Table of volume per atom and density for crystals of space group P3m1 that contain arsenic

The table lists the volume per atom and density of 8 crystals of space group P3m1 that contain arsenic, calculated with PBEsol in Quantum ESPRESSO. No calculation is needed for the mean atomic mass, which the formula fixes.

| crystal | mean atomic mass (u) | volume per atom (Å³) | density (g/cm³) |
|---|---|---|---|
| AlGaIn4Sb2As4 | 92 | 28.396 | 5.357 |
| AlInSbAs | 85 | 28.503 | 4.930 |
| AlIn3As4 | 84 | 26.798 | 5.198 |
| AlGa5As6 | 69 | 22.734 | 5.022 |
| Al4Ga2SbAs5 | 62 | 23.790 | 4.326 |
| GaB2As3 | 53 | 16.427 | 5.326 |
| AlGaAsP3 | 44 | 20.687 | 3.539 |
| B3As2N | 33 | 11.053 | 4.915 |

In most cases, a crystal with a higher mean atomic mass also has a larger volume per atom. One exception is AlGaIn4Sb2As4. It has a higher mean atomic mass than AlInSbAs, 92 u against 85 u, but a smaller volume per atom, 28.396 Å³ against 28.503 Å³. Averaged over the 3 crystals that contain indium, the volume per atom is 27.899 Å³, against 18.938 Å³ for the rest.

The calculations do not establish that each of these crystals can be made, and some exist only on paper.